Work function and density of states near the Fermi level of films that contain silicon

What follows is a table of work function and density of states near the Fermi level for 8 films that contain silicon, computed with PBE in SIESTA. Before these calculations, the structures were relaxed with PBEsol, which is a different method from the one used for the values here.

```json
[
  {"crystal": "Zr2Si(101)", "crystal structure": "I4/mcm", "film": "6.2 Å", "work function (eV)": 2.817, "DOS within 0.2 eV of the Fermi level (states/eV per atom)": 1.0},
  {"crystal": "MgSc2Cu3Si3(10-10)", "crystal structure": "–", "film": "11 Å, Mg at the surface", "work function (eV)": 3.634, "DOS within 0.2 eV of the Fermi level (states/eV per atom)": 0.4},
  {"crystal": "TiSi2(100)", "crystal structure": "Fddd", "film": "5.9 Å", "work function (eV)": 3.780, "DOS within 0.2 eV of the Fermi level (states/eV per atom)": 0.7},
  {"crystal": "CoNiSi2(010)", "crystal structure": "Pmc2_1", "film": "23.0 Å", "work function (eV)": 3.887, "DOS within 0.2 eV of the Fermi level (states/eV per atom)": 0.4},
  {"crystal": "CoNiSiGe(001)", "crystal structure": "P2_1", "film": "9.1 Å", "work function (eV)": 4.316, "DOS within 0.2 eV of the Fermi level (states/eV per atom)": 0.5},
  {"crystal": "NiSi2(111)", "crystal structure": "fluorite", "film": "9.4 Å", "work function (eV)": 4.425, "DOS within 0.2 eV of the Fermi level (states/eV per atom)": 0.3},
  {"crystal": "Ni6SiSe2(100)", "crystal structure": "I4mm", "film": "7.1 Å", "work function (eV)": 4.547, "DOS within 0.2 eV of the Fermi level (states/eV per atom)": 0.9},
  {"crystal": "NiSi(100)", "crystal structure": "Pnma", "film": "7.6 Å", "work function (eV)": 4.655, "DOS within 0.2 eV of the Fermi level (states/eV per atom)": 0.6}
]
```

I could not find any clear connection between the density of states near the Fermi level and the work function in these crystals. If you separate out the 5 crystals that contain nickel, their mean work function is 4.366 eV, compared with 3.410 eV for the rest. The work function is largest for NiSi(100) (4.655 eV) and smallest for Zr2Si(101) (2.817 eV).